Bulk modulus and Debye temperature of crystals that contain iridium

This table holds bulk modulus and Debye temperature for 11 crystals that contain iridium. The values come from PET-OMat-S calculations run in UPET 0.3.1.

```
crystal         structure  bulk modulus (GPa)  elastic Debye temperature (K)
RhIrW2               Pmma               295.3                            386
CoIr3          Cu3Au type               271.1                            407
Ir4SiGe              R-3m               232.3                            203
MnIr3N              Pm-3m               223.9                            306
TaIrGe       half-Heusler               203.2                            255
CoIrSi2            Pmc2_1               201.4                            453
Al3Rh2Ir             C2/m               201.4                            432
TiAlCoIr             P4mm               185.1                            387
Co6Ir               P-3m1               182.2                            443
Al6CuPt3Ir2          Cmmm               181.6                            313
NiPd2IrGe2          P-4m2               161.5                            260
```

Knowing the Debye temperature of a crystal in this table tells little about its bulk modulus.